## Volume per atom, Young's modulus and longitudinal speed of sound for a set of crystals that contain tungsten

Here we list volume per atom, Young's modulus and longitudinal speed of sound for 9 crystals that contain tungsten. The calculations used EAM and were run in LAMMPS.

\begin{tabular}{lrrr}
\hline
crystal & volume per atom (Å³) & Young's modulus (GPa) & longitudinal speed of sound (km/s) \\
\hline
TaW4 (C2/m) & 16.206 & 351.4 & 4.98 \\
TaW7 (Pm-3) & 16.640 & 350.9 & 5.01 \\
WMo3 (P4/mmm) & 15.755 & 344.4 & 6.16 \\
TaW2Mo (P4/mmm) & 16.284 & 319.2 & 5.11 \\
TaW4Mo3 (Pm) & 16.792 & 302.7 & 5.29 \\
Ta2W2Mo (I4mm) & 16.574 & 279.7 & 4.83 \\
Ti2W5 (Fmmm) & 16.346 & 274.7 & 4.96 \\
Ta6W (Fmmm) & 17.637 & 203.1 & 4.24 \\
PtW2 (fluorite) & 19.139 & 90.7 & 3.92 \\
\hline
\end{tabular}

- Sorting by Young's modulus roughly reverses the order by volume per atom. Crystals with a higher Young's modulus mostly have a smaller volume per atom.
- Compare TaW7 and TaW2Mo. TaW7 has the higher Young's modulus, 350.9 GPa against 319.2 GPa. But its volume per atom is larger, 16.640 Å³ against 16.284 Å³.
- The largest volume per atom belongs to PtW2 (19.139 Å³). The smallest volume per atom belongs to WMo3 (15.755 Å³).